Computed change in volume per atom and maximum gap near the Fermi level for point defects in crystals that contain oxygen

Listed below are the change in volume per atom and maximum gap near the Fermi level of 6 point defects in crystals that contain oxygen, as calculated with PBE+D3 in CP2K.

| crystal | crystal structure | defect | change in volume (%) | max. gap near the Fermi level (eV) |
|---|---|---|---|---|
| CeO2 | fluorite | 25% La | 3.864 | 1.774 |
| Li2ZnSnO4 | C2/m | 25% Mg | 4.959 | 1.251 |
| AlGa3O6 | R3 | 8.33% Sn | 3.318 | 2.526 |
| SrGePbO4 | P2_12_12_1 | F-doped, cell of 28 atoms | 1.413 | 1.349 |
| CaSeO4 | I4_1/a | Cd-doped, cell of 24 atoms | −0.772 | 2.273 |
| InGaZnO4 | R3m | 25% F | 10.748 | 0.674 |

An inverse relation between maximum gap near the Fermi level and change in volume per atom is seen: the crystals with a larger maximum gap near the Fermi level mostly show a smaller change in volume per atom. An exception to this tendency is provided by CeO2 with 25% La and F-doped SrGePbO4: CeO2 with 25% La has the larger maximum gap near the Fermi level of the two (1.774 eV against 1.349 eV), yet its change in volume per atom (3.864 %) is larger than that of F-doped SrGePbO4 (1.413 %). Values of the change in volume per atom range from −0.772 % for Cd-doped CaSeO4 to 10.748 % for InGaZnO4 with 25% F.